The table below lists the calculated longitudinal speed of sound and Debye temperature of 14 crystals that contain tantalum, obtained with PET-OMAD-S in UPET. Mean atomic masses need no calculation of this kind, since they follow from the formula.

\begin{tabular}{lrrrr}
\hline
crystal & structure & longitudinal speed of sound (km/s) & elastic Debye temperature (K) & mean atomic mass (u) \\
\hline
Zr2Ta2CN & P3m1 & 5.151 & 369 & 95.1 \\
TaNbSi & P3m1 & 4.968 & 307 & 100.6 \\
TaSi2 & I4/mmm & 5.866 & 462 & 79.0 \\
ScTaO4 & C2/c & 5.794 & 445 & 48.3 \\
Ta2NbVC4 & Pmm2 & 6.777 & 577 & 69.2 \\
TaNbW2C2N2 & Pmm2 & 6.758 & 600 & 86.7 \\
Ti3TaSi4 & Pmmm & 5.772 & 386 & 54.6 \\
TiTaNbCN2 & P1 & 6.901 & 572 & 60.3 \\
TaV & CsCl type & 4.021 & 192 & 115.9 \\
TiTa3C4 & Pm-3m & 6.420 & 549 & 79.8 \\
Ta2NbN3 & Imm2 & 6.666 & 587 & 82.8 \\
Ta2Nb3As5 & R-3m & 4.766 & 284 & 101.5 \\
Ta3W3C5 & Cm & 5.979 & 494 & 104.9 \\
K2TaPO6 & Fm-3m & 8.269 & 755 & 38.6 \\
\hline
\end{tabular}

Of all entries, K2TaPO6 shows the highest Debye temperature (755 K), while TaV shows the lowest (192 K). Next, set Debye temperature against longitudinal speed of sound. On the whole, the crystals with a higher Debye temperature are those with a higher longitudinal speed of sound. Compare TaNbW2C2N2 with TiTaNbCN2. With 600 K against 572 K, TaNbW2C2N2 has the higher Debye temperature, and still its longitudinal speed of sound is lower: 6.758 km/s against 6.901 km/s.